Below are 6 films with (001) faces. For each one, the table gives band gap and ionisation energy. The values come from PBE calculations in GPAW.

```
crystal      crystal structure                     film  band gap (eV)  ionisation energy (eV)
Si2Ge(001)                C2/m         11.5 Å, H-capped           0.94                   4.556
MgZnO2(001)           I4_1/amd                    8.6 Å           1.30                   4.583
Ge(001)               P4_32_12          7.1 Å, H-capped           1.44                   5.186
GeO2(001)             P4_32_12                    7.3 Å           1.97                   8.071
LaInO3(001)               Pnma                   11.5 Å           2.07                   5.481
CaBr2(001)                   –  11 Å, Ca at the surface           4.20                   6.376
```

Sort the crystals by band gap. The ionisation energy then mostly rises along the list. So a larger band gap tends to go with a higher ionisation energy. The tendency does not hold for LaInO3(001) and GeO2(001). The band gap is 2.07 eV for LaInO3(001) and 1.97 eV for GeO2(001). The ionisation energy is 5.481 eV for LaInO3(001) and 8.071 eV for GeO2(001), so lower for LaInO3(001). For the 3 crystals that contain germanium, the mean band gap comes to 1.45 eV. For all other crystals, it comes to 2.52 eV.